**Computed effective hole mass and density in crystals that contain lanthanum**

Below are 9 crystals that contain lanthanum. Their effective hole mass and density come from PBE calculations run in VASP.

| crystal | structure | hole mass (mₑ) | density (g/cm³) |
|---|---|---|---|
| LaGdCu2O4 | C2/m | 1.8 | 5.82 |
| LaSc2BiO6 | P-3m1 | 1.7 | 5.85 |
| La3NbO7 | Cmcm | 2.2 | 6.18 |
| Ba2LaSbO6 | R-3 | 7.4 | 6.36 |
| LaAlO3 | R-3c | 1.7 | 6.37 |
| La2YTaO7 | Cmmm | 2.1 | 6.65 |
| La2LuAl3O9 | Cmmm | 0.9 | 7.02 |
| LaLuAl2O6 | P4/mmm | 0.8 | 7.33 |
| LaLuO3 | I4/mcm | 0.7 | 8.20 |

Sorting by effective hole mass roughly sorts by density as well, but in the opposite direction. Compare Ba2LaSbO6 and LaGdCu2O4: the effective hole mass is 7.4 mₑ for Ba2LaSbO6 and 1.8 mₑ for LaGdCu2O4, while the density is 6.36 g/cm³ and 5.82 g/cm³. So here the larger effective hole mass goes with the higher density. The tendency also breaks for La2YTaO7 and LaSc2BiO6. The effective hole mass is larger for La2YTaO7 (2.1 mₑ) than for LaSc2BiO6 (1.7 mₑ), yet the density is higher for La2YTaO7 (6.65 g/cm³) than for LaSc2BiO6 (5.85 g/cm³).